**The minimum direct gap, electron affinity and ionisation energy of films with (10-10) faces**

The table covers 19 films with (10-10) faces. Its columns give the minimum direct gap, electron affinity and ionisation energy, as calculated with LDA in CP2K 2026.2. The calculations used structures relaxed beforehand with PBEsol.

```
crystal            crystal structure                    film  minimum direct gap (eV)  electron affinity (eV)  ionisation energy (eV)
Ga2InN3(10-10)                     –  8 Å, In at the surface                    0.308                     4.8                   5.141
InAs(10-10)                 wurtzite                  14.9 Å                    0.346                     4.6                   4.926
Pb3Te2Se(10-10)                P-3m1                  11.6 Å                    0.420                     4.4                   4.745
GaSb(10-10)                 wurtzite                   7.5 Å                    0.629                     4.2                   4.687
ZnS(10-10)                    P6_3mc                  10.9 Å                    0.843                     4.3                   5.103
ScGaN2(10-10)                   R-3m                   5.4 Å                    0.940                     2.9                   3.880
AlInCu2O4(10-10)               P-3m1                   5.3 Å                    1.211                     4.8                   5.413
AlInO3(10-10)               P6_3/mmc                   8.5 Å                    1.426                     4.8                   6.074
Zn2SeS(10-10)                 P6_3mc                  16.8 Å                    1.426                     4.2                   5.585
GaN(10-10)                         –  8 Å, Ga at the surface                    1.677                     4.4                   6.044
AlAs(10-10)                 wurtzite                  17.4 Å                    1.686                     3.9                   5.399
ScAl2InO6(10-10)               P-3m1                  11.2 Å                    1.859                     4.3                   6.070
AlGa2N3(10-10)                     –  8 Å, Al at the surface                    1.906                     3.9                   5.705
Sc2Al3InN6(10-10)               P31m                   9.8 Å                    2.140                     2.5                   4.593
Ga2BN3(10-10)                      –   8 Å, B at the surface                    2.152                     4.2                   6.375
SnC(10-10)                  wurtzite        15.4 Å, H-capped                    2.351                     2.3                   4.406
SiC(10-10)                    P6_3mc        10.7 Å, H-capped                    2.615                     2.3                   4.946
AlN(10-10)                  wurtzite                  10.8 Å                    2.844                     3.1                   5.904
MgO(10-10)                  P6_3/mmc                  12.1 Å                    3.064                     2.5                   5.569
```

Among these crystals, the minimum direct gap is largest for MgO(10-10) and smallest for Ga2InN3(10-10). The values are 3.064 eV and 0.308 eV. Most crystals with a larger minimum direct gap show a smaller electron affinity. Compare ScAl2InO6(10-10) and ScGaN2(10-10). The minimum direct gap is 1.859 eV for ScAl2InO6(10-10) and 0.940 eV for ScGaN2(10-10). The electron affinity is 4.3 eV for ScAl2InO6(10-10) and 2.9 eV for ScGaN2(10-10). So ScAl2InO6(10-10) has the larger minimum direct gap but the larger electron affinity. Sc2Al3InN6(10-10) and Ga2BN3(10-10) show how the electron affinity can differ at a similar minimum direct gap. The minimum direct gap is 2.140 eV and 2.152 eV. The electron affinity is 2.5 eV and 4.2 eV.